# Computed maximum zone-centre phonon frequency without LO shift and mean nearest-neighbour distance of crystals of three elements

We report the maximum zone-centre phonon frequency without LO shift and mean nearest-neighbour distance of 14 crystals of three elements. Each value was calculated with AM05, as implemented in SIESTA.

| crystal | max. phonon at Γ, no LO shift (cm⁻¹) | mean nearest-neighbour distance (Å) |
|---|---|---|
| CuInS2 (I-42d) | 319.85 | 2.3542 |
| CdGeN2 (R-3m) | 868.66 | 1.8834 |
| Ga2CdO4 (I-4) | 695.88 | 1.9114 |
| Al5AuS8 (F-43m) | 474.95 | 2.3543 |
| WSiC2 (P6_3mc) | 795.93 | 1.9320 |
| MgHg2Te3 (P3m1) | 245.26 | 2.8408 |
| MgSn2As2 (R-3m) | 207.83 | 2.7929 |
| Si2Ge3Sn (I-4m2) | 386.42 | 2.4666 |
| K2SnO2 (Immm) | 333.07 | 2.4511 |
| KMgSb (P4/nmm) | 269.60 | 3.1573 |
| CuAgCl2 (P3m1) | 247.91 | 2.3760 |
| MgZn3O4 (P3m1) | 595.29 | 1.9803 |
| InB3P4 (P-43m) | 656.69 | 2.0996 |
| CsK2P (Heusler) | 124.08 | 3.5192 |

Crystals with a higher maximum zone-centre phonon frequency without LO shift tend to have a smaller mean nearest-neighbour distance. Compared with CuInS2, Si2Ge3Sn has a higher maximum zone-centre phonon frequency without LO shift (386.42 cm⁻¹ against 319.85 cm⁻¹) but a larger mean nearest-neighbour distance (2.4666 Å against 2.3542 Å), contrary to the trend. The comparison of KMgSb with MgSn2As2 gives another counterexample. Of the two, KMgSb has the higher maximum zone-centre phonon frequency without LO shift, 269.60 cm⁻¹ against 207.83 cm⁻¹. Its mean nearest-neighbour distance, however, is larger than that of MgSn2As2, 3.1573 Å against 2.7929 Å. The mean maximum zone-centre phonon frequency without LO shift is 242.25 cm⁻¹ among the 3 crystals that contain potassium and 499.52 cm⁻¹ among the rest. CdGeN2 has the highest maximum zone-centre phonon frequency without LO shift in the table, and CsK2P has the lowest maximum zone-centre phonon frequency without LO shift.